The following table reports calculated mean nearest-neighbour distance and layer spacing for 14 sheets that contain tellurium. The calculations were made with r2SCAN+D3(BJ), and GPAW 26.7.0 was used throughout.

```json
[
  {"crystal": "HfPtTeSe3", "form": "2 layers", "mean nearest-neighbour distance (Å)": 2.5720, "layer spacing (Å)": 6.1834},
  {"crystal": "Sn2TeSe2S", "form": "2 layers", "mean nearest-neighbour distance (Å)": 2.6810, "layer spacing (Å)": 6.3904},
  {"crystal": "HfTeSe", "form": "3 layers", "mean nearest-neighbour distance (Å)": 2.7391, "layer spacing (Å)": 6.5293},
  {"crystal": "WTeSe", "form": "2 layers", "mean nearest-neighbour distance (Å)": 2.5989, "layer spacing (Å)": 6.8158},
  {"crystal": "MoTeSe", "form": "4 layers", "mean nearest-neighbour distance (Å)": 2.5953, "layer spacing (Å)": 6.8792},
  {"crystal": "CuTe", "form": "2 layers", "mean nearest-neighbour distance (Å)": 2.5829, "layer spacing (Å)": 7.0427},
  {"crystal": "BiTeI", "form": "2 layers", "mean nearest-neighbour distance (Å)": 3.1159, "layer spacing (Å)": 7.0695},
  {"crystal": "AlTe", "form": "2 layers", "mean nearest-neighbour distance (Å)": 2.6031, "layer spacing (Å)": 7.8176},
  {"crystal": "CdSnTeSe", "form": "3 layers", "mean nearest-neighbour distance (Å)": 2.7541, "layer spacing (Å)": 8.2018},
  {"crystal": "Ga2TeSe", "form": "parallel, Te over Ga", "mean nearest-neighbour distance (Å)": 2.4964, "layer spacing (Å)": 8.2867},
  {"crystal": "GaInTeSe", "form": "parallel, Te over In", "mean nearest-neighbour distance (Å)": 2.6278, "layer spacing (Å)": 8.4783},
  {"crystal": "CdMoTeO6", "form": "2 layers", "mean nearest-neighbour distance (Å)": 1.8513, "layer spacing (Å)": 9.0225},
  {"crystal": "HgPbTe2", "form": "turned 180°, Te over Te", "mean nearest-neighbour distance (Å)": 2.8843, "layer spacing (Å)": 9.4392},
  {"crystal": "ScSbTe3", "form": "turned 180°, Te over a deeper Te", "mean nearest-neighbour distance (Å)": 2.9276, "layer spacing (Å)": 10.4249}
]
```

Comparison of the mean nearest-neighbour distance with the layer spacing reveals no consistent tendency in either direction.